### Results for crystals of space group P4/mmm: shear modulus, elastic constant C13, elastic constant C33 and density

The table lists shear modulus, elastic constant C13, elastic constant C33 and density for 7 crystals of space group P4/mmm, calculated with PBEsol in VASP.

| crystal | shear modulus (GPa) | C13 (GPa) | C33 (GPa) | density (g/cm³) |
|---|---|---|---|---|
| CrMoC2 | 166.52 | 134.72 | 717.4 | 7.561 |
| Ga3InN4 | 124.56 | 147.31 | 314.7 | 7.628 |
| SrHf2PbO6 | 98.54 | 85.16 | 365.9 | 9.002 |
| Ba2InSbO6 | 79.91 | 71.87 | 227.9 | 7.026 |
| Rb2Sn2O5 | 37.04 | 37.29 | 101.8 | 5.556 |
| Cd4Te3Se | 23.85 | 35.92 | 100.2 | 7.286 |
| LiSb | 14.49 | 19.88 | 64.6 | 5.060 |

A higher density mostly goes with a higher elastic constant C13 in this table. Compared with CrMoC2, SrHf2PbO6 has a higher density (9.002 g/cm³ against 7.561 g/cm³) but a lower elastic constant C13 (85.16 GPa against 134.72 GPa), contrary to the tendency. The density ranges from 5.060 g/cm³ for LiSb to 9.002 g/cm³ for SrHf2PbO6.